In the following table, 6 crystals of space group P3m1 that contain selenium are compared by their Young's modulus, lattice parameter a and elastic constant C33. These values come from calculations with PBEsol in VASP.

```
crystal       Young's modulus (GPa)  a (Å)  C33 (GPa)
Be5CdSe6                        102   3.71        172
MgZn2CdSe2S2                     58   4.01        111
Mg3Zn2CdSe6                      47   4.14         91
MgCdSeS                          43   4.16         81
CdHgTeSe                         37   4.46         77
Mg2HgTe2Se                       35   4.47         62
```

Mg2HgTe2Se has the largest lattice parameter a in the table (4.47 Å), while the smallest lattice parameter a belongs to Be5CdSe6 (3.71 Å). Ordering the table by Young's modulus gives the same sequence of crystals as ordering it by lattice parameter a, but in reverse.